**Crystals of the CsCl type: calculated lattice parameter a and elastic constant C11**

Calculations with LDA in GPAW 26.7.0 provided the lattice parameter a and elastic constant C11 of 10 crystals of the CsCl type, which are listed in the table below.

| crystal | a (Å) | C11 (GPa) |
|---|---|---|
| RuGe | 2.9775 | 458 |
| HfRu | 3.1816 | 416 |
| ScPt | 3.2301 | 200 |
| NiGe | 2.8998 | 195 |
| HfCu | 3.1611 | 176 |
| ZnAu | 3.1012 | 170 |
| ScZn | 3.2552 | 126 |
| GaAg | 3.1885 | 85 |
| CaIn | 3.7337 | 57 |
| CaCd | 3.7017 | 57 |

Crystals with a higher elastic constant C11 tend to have a smaller lattice parameter a. The trend does not hold for ScPt and ZnAu. Although the elastic constant C11 of ScPt is higher, at 200 GPa compared with 170 GPa, its lattice parameter a is larger: 3.2301 Å against 3.1012 Å.